# Computed maximum atomic spin moments for crystals that contain oxygen

Values for maximum atomic spin moments of 9 crystals that contain oxygen come from PBE+U calculations run in GPAW. All structures had been relaxed with r2SCAN before these runs. Mean atomic mass comes straight from the formula, not from the calculations.

```
crystal    structure  max. spin moment of an atom (μB)  mean atomic mass (u)
CoH4Cl2O2       C2/m                             2.626                 18.43
NaV2O5          Pmmn                             0.645                 25.61
VFeO4           Cmcm                             4.226                 28.46
Cr2O3           R-3c                             2.810                 30.40
NaV2O5          Cmcm                             0.645                 25.61
TaVFe2O8        Amm2                             4.231                 39.30
CuH4Cl2O2       C2/m                             0.718                 18.94
YCrO3           Pnma                             2.801                 37.78
TaFeO4          Cmcm                             4.242                 50.13
```

Mean maximum atomic spin moment: 4.233 μB for the 3 crystals that contain iron, 1.708 μB for the others. The mean atomic mass and the maximum atomic spin moment tend to move together: higher mean atomic mass, larger maximum atomic spin moment. Compare NaV2O5 (Pmmn) and CoH4Cl2O2: the mean atomic mass of NaV2O5 (Pmmn) is higher (25.61 u against 18.43 u), while its maximum atomic spin moment is smaller (0.645 μB against 2.626 μB).